**Crystals of space group P6/mmm that contain germanium compared by lattice parameter a and density of states near the Fermi level**

This entry covers 6 crystals of space group P6/mmm that contain germanium. Their lattice parameter a and density of states near the Fermi level were calculated with PBE, using GPAW 26.7.0. Unlike the other columns, the mean atomic mass follows directly from the formula.

```
crystal   a (Å)  DOS within 0.2 eV of the Fermi level (states/eV per atom)  mean atomic mass (u)
CuGe       5.19                                                        0.4                 68.09
LaPd2Ge3   5.61                                                        0.4                 94.94
MoGe       5.41                                                        0.6                 84.29
NiGe       5.02                                                        0.7                 65.66
PtGe2      4.62                                                        0.7                113.45
FeGe       4.97                                                        0.8                 64.24
```

Crystals with a higher density of states near the Fermi level mostly have a smaller lattice parameter a. The tendency has exceptions. Compare MoGe with CuGe. The density of states near the Fermi level of MoGe is higher, at 0.6 states/eV per atom versus 0.4 states/eV per atom. Its lattice parameter a, at 5.41 Å versus 5.19 Å, is larger all the same. LaPd2Ge3 has the largest lattice parameter a in the table, at 5.61 Å. PtGe2 has the smallest, at 4.62 Å.